### Computed density of states near the Fermi level and work function of films that contain nickel

The table below lists the density of states near the Fermi level and work function of 9 films that contain nickel. All values were calculated with vdW-DF-cx in SIESTA. The crystal structures used in these calculations had previously been relaxed with PBEsol.

| crystal | crystal structure | film | DOS within 0.2 eV of the Fermi level (states/eV per atom) | work function (eV) |
|---|---|---|---|---|
| FeNiB(010) | Ima2 | 5.0 Å | 0.879 | 3.75 |
| Al3Ni(11-20) | R-3m | 7.0 Å | 0.506 | 4.06 |
| Ni3Sn2Sb2(001) | C2/m | 10.2 Å | 0.486 | 4.31 |
| TaNi3(100) | Pmmn | 8.4 Å | 0.663 | 4.56 |
| Zn2NiPt(110) | Pmmm | 8.6 Å | 0.384 | 4.56 |
| CoNiRu(010) | Pmm2 | 8.9 Å | 1.498 | 4.65 |
| Fe5CoNi2(010) | Cmm2 | 9.6 Å | 1.090 | 4.69 |
| NiMo(101) | P4/mmm | 6.4 Å | 1.060 | 4.83 |
| Ni5Pd(001) | P2/m | 6.1 Å | 1.914 | 5.04 |

As a rule, though with some deviations, the crystals whose density of states near the Fermi level is higher are also those whose work function is larger. One deviation concerns FeNiB(010) and Zn2NiPt(110). The density of states near the Fermi level is higher for FeNiB(010), at 0.879 states/eV per atom against 0.384 states/eV per atom, but the work function of FeNiB(010), 3.75 eV, is smaller than that of Zn2NiPt(110), 4.56 eV. A further exception is found for CoNiRu(010) and NiMo(101): CoNiRu(010) has the higher density of states near the Fermi level of the two (1.498 states/eV per atom against 1.060 states/eV per atom), yet its work function of 4.65 eV is smaller than that of NiMo(101) (4.83 eV). The work function ranges from 3.75 eV for FeNiB(010) to 5.04 eV for Ni5Pd(001).